Computed longitudinal speed of sound, elastic constant C11 and density of states near the Fermi level for crystals that contain niobium

This memo covers 13 crystals that contain niobium. Their longitudinal speed of sound, elastic constant C11 and density of states near the Fermi level come from r2SCAN calculations run in the unnamed code and are given in the table that follows.

| crystal | structure | longitudinal speed of sound (km/s) | C11 (GPa) | DOS within 0.2 eV of the Fermi level (states/eV per atom) |
|---|---|---|---|---|
| NbMoSi | P3m1 | 5.76 | 232 | 0.60 |
| Nb4W5 | P-3m1 | 5.11 | 367 | 0.54 |
| Nb3Sb | Pm-3n | 5.72 | 325 | 0.54 |
| TiNb2GeC4 | P3m1 | 6.95 | 283 | 0.43 |
| Ti3NbN4 | Pm-3m | 9.69 | 691 | 0.43 |
| NbC | NiAs type | 7.92 | 565 | 0.41 |
| ZrHf2NbN4 | I-4m2 | 6.77 | 613 | 0.37 |
| Nb3Al2WC2 | P3m1 | 6.76 | 342 | 0.35 |
| TiNbN2 | P-3m1 | 8.76 | 590 | 0.35 |
| Nb2C | CdI2 type | 6.93 | 426 | 0.33 |
| ZrNbMoC2 | R3m | 7.26 | 439 | 0.27 |
| ZrNb3N4 | P-6m2 | 8.40 | 584 | 0.22 |
| NbAl5Ir2 | I4/mmm | 6.08 | 319 | 0.10 |

The table shows a positive tendency between elastic constant C11 and longitudinal speed of sound. A higher elastic constant C11 mostly comes with a higher longitudinal speed of sound. Nb4W5 and TiNb2GeC4 go against this tendency. The elastic constant C11 of Nb4W5 (367 GPa) is higher than that of TiNb2GeC4 (283 GPa), yet its longitudinal speed of sound (5.11 km/s) is lower than the longitudinal speed of sound of TiNb2GeC4 (6.95 km/s).